For 14 crystals that contain aluminium, mean nearest-neighbour distance and formation energy were computed at the AM05 level with Quantum ESPRESSO 7.5, as listed below.

```
crystal    structure  mean nearest-neighbour distance (Å)  formation energy (eV/atom)
NbAlW2       Heusler                               2.7340                       0.152
NbAlRu2      Heusler                               2.6488                      -0.626
Al3Rh           R-3m                               2.6012                      -0.398
Al3Ni           R-3m                               2.5357                      -0.221
AlMo3          Pm-3n                               2.5298                      -0.244
Al2NiAg        P-6m2                               2.5250                      -0.268
Al2CuAg        P-3m1                               2.5058                       0.039
Al4As3P          R3m                               2.4263                      -0.423
AlCu3          Pm-3n                               2.3636                      -0.149
La2YAlO6        P3m1                               2.2134                      -2.987
Sc2AlInN4       Pmmm                               2.1520                      -1.124
Y2ScAlO6       P-6m2                               2.0127                      -3.355
Al2CO          I-42d                               1.9306                      -1.155
NbAlO4         P-4m2                               1.9031                      -2.591
```

As a rule, the entries with higher formation energies also show larger mean nearest-neighbour distances. AlCu3 and NbAlRu2 go against this: AlCu3 has the higher formation energy (-0.149 eV/atom against -0.626 eV/atom), yet its mean nearest-neighbour distance is smaller, 2.3636 Å against 2.6488 Å. 4 entries contain oxygen. Their formation energy averages -2.522 eV/atom, compared with -0.326 eV/atom for the others.